**Calculated density of states near the Fermi level and Fermi velocity of crystals that contain ruthenium**

This page collects calculated density of states near the Fermi level and Fermi velocity for 9 crystals that contain ruthenium. The calculations were carried out in FLEUR at the revPBE level. The calculations were done on structures that had previously been relaxed with PBE. No calculation is needed for the mean atomic mass, which is given by the formula.

```
crystal,DOS within 0.2 eV of the Fermi level (states/eV per atom),mean Fermi velocity (×10⁵ m/s),mean atomic mass (u)
IrRu (CsCl type),1.7,3.64,146.6
TaRu (CsCl type),1.6,3.34,141.0
CoNi2Ru (F-43m),1.4,1.86,69.3
RuMo2 (fluorite),1.1,4.13,97.7
IrRu (R-3m),0.9,6.85,146.6
TaCoIrRu (Pmmm),0.8,3.85,133.3
AlRu (CsCl type),0.8,5.45,64.0
RuSi2 (fluorite),0.8,5.45,52.4
TiRu (CsCl type),0.3,7.06,74.5
```

A tendency can be seen for the Fermi velocity to be lower in crystals whose density of states near the Fermi level is higher. IrRu (CsCl type) and CoNi2Ru go against this. Although the density of states near the Fermi level of IrRu (CsCl type) (1.7 states/eV per atom) is higher than that of CoNi2Ru (1.4 states/eV per atom), a higher Fermi velocity is obtained for IrRu (CsCl type): 3.64 ×10⁵ m/s against 1.86 ×10⁵ m/s. Among the listed crystals, the Fermi velocity is highest for TiRu, at 7.06 ×10⁵ m/s, and lowest for CoNi2Ru, at 1.86 ×10⁵ m/s.